This memo covers 10 crystals of the CsCl type that contain germanium. Their density and volume per atom were calculated with the unnamed plane-wave code using PBE, and the results are tabulated below. Mean atomic masses are taken from the formulae rather than from the calculations.

```
crystal  mean atomic mass (u)  density (g/cm³)  volume per atom (Å³)
TlGe                      139             9.12                 25.21
GeSn                       96             6.77                 23.47
GaGe                       71             6.15                 19.21
SiGe                       50             4.87                 17.08
PtGe                      134            13.69                 16.24
WGe                       128            13.82                 15.40
CuGe                       68             7.37                 15.34
NiGe                       66             8.27                 13.19
FeGe                       64             8.81                 12.11
GeN                        43             6.45                 11.16
```

For volume per atom, the extremes are TlGe at 25.21 Å³ and GeN at 11.16 Å³, the former being the largest and the latter the smallest in the table. There is a general tendency for the mean atomic mass to be higher where the volume per atom is larger. Compare SiGe with CuGe: volume per atom 17.08 Å³ against 15.34 Å³, mean atomic mass 50 u against 68 u. Here the larger volume per atom comes with a lower mean atomic mass, contrary to the tendency. Although the volume per atom of WGe (15.40 Å³) is close to that of CuGe (15.34 Å³), their mean atomic masses differ markedly: 128 u against 68 u.